## Point defects in crystals that contain hafnium: maximum shift of a host atom, outward shift of the neighbours and defect formation energy

The maximum shift of a host atom, outward shift of the neighbours and defect formation energy below are computed values. We got them with MACE-MPA-0+D3(BJ) in MACE, for 14 point defects in crystals that contain hafnium.

```
crystal,crystal structure,defect,max. shift of a host atom (Å),mean outward shift of neighbours (Å),defect formation energy (eV)
ZrHf2TiO8,C2/m,"Hf vacancy, cell of 35 atoms",1.2,0.21,15.27
ZrHf3Se3S5,Cm,"Hf vacancy (next to 4 S and 2 Se), cell of 23 atoms",0.9,0.01,6.70
HfSnS4,P-3m1,"Hf vacancy, cell of 23 atoms",0.8,-0.12,7.33
ZrHfTi2S8,P3m1,"Ti vacancy (site 2 of 2), cell of 35 atoms",0.7,-0.23,5.23
Zr2HfTiO8,I-42m,"Zr vacancy, cell of 23 atoms",0.4,0.18,15.86
Ba3HfTi2O9,Pmm2,"O vacancy (site 3 of 6), cell of 29 atoms",0.3,0.29,5.36
HfSi2SnO8,I-4m2,"Sn-on-Si antisite (site 2 of 2), cell of 36 atoms",0.3,0.24,5.87
ZrHfTi2O8,P2,"Zr-on-Ti antisite (site 2 of 2), cell of 24 atoms",0.2,0.10,-1.07
ZrHf3O8,Pmm2,"O vacancy (site 5 of 6), cell of 23 atoms",0.2,0.09,6.06
ZrHfTi2Se8,Pm,"Hf-on-Ti antisite (site 2 of 2), cell of 24 atoms",0.1,0.07,-0.81
Zr3HfO8,P-42m,"Hf-on-Zr antisite (site 2 of 2), cell of 24 atoms",0.0,-0.03,-0.61
ZrHf2Se6,C2/m,"Zr-on-Hf antisite, cell of 27 atoms",0.0,0.02,0.08
Hf2SeS3,P3m1,"S-on-Se antisite, cell of 24 atoms",0.0,-0.03,-0.52
ZrHfSe3S,P3m1,"Se-on-S antisite, cell of 24 atoms",0.0,0.01,0.40
```

In this set of crystals, the outward shift of the neighbours and the defect formation energy don't show a clear connection. Split the table. The 5 crystals that contain sulfur have a mean outward shift of the neighbours of -0.07 Å. The others have 0.13 Å. The outward shift of the neighbours runs from -0.23 Å for the Ti vacancy in ZrHfTi2S8 up to 0.29 Å for the O vacancy in Ba3HfTi2O9.

All defects here carry no charge. The energies assume atoms are exchanged with the pure elements.